Each row of the table corresponds to one of 11 point defects in crystals that contain tellurium and gives its maximum gap near the Fermi level and maximum shift of a host atom. The values were calculated with r2SCAN using the unnamed plane-wave code.

```
crystal      crystal structure                                                                      defect  max. gap near the Fermi level (eV)  max. shift of a host atom (Å)
Zn2BeTeSe2                P3m1                                         Zn-on-Te antisite, cell of 24 atoms                                 1.4                            0.2
ZnHg2TeS2                 Imm2                                         Te-on-Zn antisite, cell of 30 atoms                                 0.3                            0.6
ZrHf2Te2S4                   –                                         Hf vacancy, sheet, cell of 35 atoms                                 1.0                            0.9
Ga2In2Te5S                  Cm                                 Te vacancy (next to 2 In), cell of 29 atoms                                 0.2                            0.7
LiIn2CuTe4                 I-4  Li-on-Cu antisite, +2% biaxial strain in the (001) plane, cell of 32 atoms                                 1.1                            0.1
Cd5Te2SeS2                 R3m                           Se-on-Te antisite (site 1 of 2), cell of 30 atoms                                 0.4                            0.1
Zn7Te4S3                  Imm2                                   S vacancy (site 2 of 2), cell of 27 atoms                                 1.2                            0.6
Zn2Cd3TeSe4               Imm2                        Cd vacancy (next to 2 Se and 2 Te), cell of 29 atoms                                 1.0                            0.9
Mg2TeS                    P3m1                                                 S vacancy, cell of 35 atoms                                 1.8                            0.5
ScBiSb2Te6                   –                           Te vacancy (site 2 of 6), sheet, cell of 19 atoms                                 0.4                            0.3
SiTe2                        –                                         Si vacancy, sheet, cell of 23 atoms                                 1.3                            1.1
```

Of all entries, the S vacancy in Mg2TeS has the largest maximum gap near the Fermi level, at 1.8 eV, while the Te vacancy in Ga2In2Te5S has the smallest maximum gap near the Fermi level, at 0.2 eV. In this table, the maximum gap near the Fermi level and the maximum shift of a host atom show no clear relation to each other.